Data brief: maximum atomic spin moments of crystals of space group P-31c

For 7 crystals of space group P-31c, the maximum atomic spin moments were calculated with r2SCAN using VASP. The results are tabulated below. Before these calculations, the structures were relaxed with PBE+U. Unlike the other columns, the mean atomic mass came from the formula rather than from the calculations.

\begin{tabular}{lrr}
\hline
crystal & max. spin moment of an atom (μB) & mean atomic mass (u) \\
\hline
MnAg5AsO6 & 4.4 & 58.9 \\
TlCdFeF6 & 4.3 & 54.1 \\
BaNaNiF6 & 1.0 & 37.0 \\
CrCoAgF6 & 2.9 & 37.0 \\
LiCrPdF6 & 2.8 & 31.0 \\
CaLiVF6 & 1.9 & 23.5 \\
Li2Ni2B2O7 & 1.9 & 20.4 \\
\hline
\end{tabular}

The mean atomic mass mostly rose with the maximum atomic spin moment across the table. LiCrPdF6 (maximum atomic spin moment 2.8 μB, mean atomic mass 31.0 u) and BaNaNiF6 (maximum atomic spin moment 1.0 μB, mean atomic mass 37.0 u) did not fit: the crystal with the larger maximum atomic spin moment had the lower mean atomic mass. The largest maximum atomic spin moment in the table belonged to MnAg5AsO6 (4.4 μB), the smallest to BaNaNiF6 (1.0 μB).